Below are 9 crystals that contain zinc with their density, mean nearest-neighbour distance and formation energy. All values were calculated in UPET at the PET-MAD-S 1.6 level.

| crystal | structure | density (g/cm³) | mean nearest-neighbour distance (Å) | formation energy (eV/atom) |
|---|---|---|---|---|
| Cs4ZnCl6 | Im-3m | 2.919 | 2.8540 | −2.00 |
| MgZnF4 | P-42_1m | 4.103 | 1.9921 | −3.24 |
| ZnCd3Se2S2 | Pm | 5.098 | 2.4878 | −0.80 |
| ZnHg2S3 | Imm2 | 6.570 | 2.4124 | −0.48 |
| Zn6CdHgS8 | P3m1 | 4.749 | 2.3655 | −0.87 |
| LaZn2Si2 | Imm2 | 5.876 | 2.5934 | −0.44 |
| ZnPb3Te4 | Cmmm | 7.727 | 3.0988 | −0.41 |
| Mg2ZnCdSe4 | Pm | 4.328 | 2.5260 | −1.13 |
| Mg2Zn2TeSeS2 | Pm | 3.860 | 2.4476 | −1.12 |

Of all entries, ZnPb3Te4 shows the highest density (7.727 g/cm³) and Cs4ZnCl6 the lowest (2.919 g/cm³). There is a general tendency here for a higher formation energy to go with a higher density.

Against the trend, Cs4ZnCl6 has a density of 2.919 g/cm³, lower than the 4.103 g/cm³ of MgZnF4, even though its formation energy of −2.00 eV/atom is higher than the −3.24 eV/atom of MgZnF4. Averaged over the 3 crystals that contain magnesium, the density is 4.097 g/cm³. The remaining crystals average 5.490 g/cm³.